Calculated minimum direct gap, surface energy and electron affinity for films with (11-20) faces

The table below lists minimum direct gap, surface energy and electron affinity for 10 films with (11-20) faces. All values were calculated with LDA in Quantum ESPRESSO.

\begin{tabular}{lrrrrr}
\hline
crystal & crystal structure & film & minimum direct gap (eV) & surface energy (J/m²) & electron affinity (eV) \\
\hline
K2ICl(11-20) & R-3m & 6.8 Å & 3.499 & 0.283 & 1.988 \\
YAlO3(11-20) & P3m1 & 8.3 Å & 2.606 & 1.140 & 2.191 \\
GaAlN2(11-20) & P3m1 & 6.2 Å & 2.296 & 2.296 & 3.792 \\
ZnSiN2(11-20) & R3m & 6.1 Å & 1.538 & 1.487 & 4.413 \\
ScAlCu2O4(11-20) & P-3m1 & 4.5 Å & 1.524 & 1.400 & 3.056 \\
AlB3As2P2(11-20) & R3m & 3.4 Å & 1.472 & 0.992 & 4.428 \\
CdHgAsI(11-20) & R3m & 8.9 Å & 1.127 & 0.212 & 4.073 \\
AlGa2P3(11-20) & P3m1 & 5.7 Å & 0.530 & 1.086 & 5.356 \\
Al2Ga3As2P3(11-20) & R3m & 5.8 Å & 0.359 & 0.991 & 5.290 \\
InN(11-20) & wurtzite & 5.2 Å & 0.345 & 1.677 & 5.142 \\
\hline
\end{tabular}

Crystals with a larger electron affinity mostly have a smaller minimum direct gap. It is a tendency, not a strict rule. Compare AlGa2P3(11-20) with InN(11-20). AlGa2P3(11-20) has the larger electron affinity of the two, 5.356 eV against 5.142 eV. Its minimum direct gap is still larger, 0.530 eV against 0.345 eV. 3 crystals in the table contain phosphorus. Their mean electron affinity is 5.025 eV, against 3.522 eV for the others. The electron affinity ranges from 1.988 eV for K2ICl(11-20) to 5.356 eV for AlGa2P3(11-20).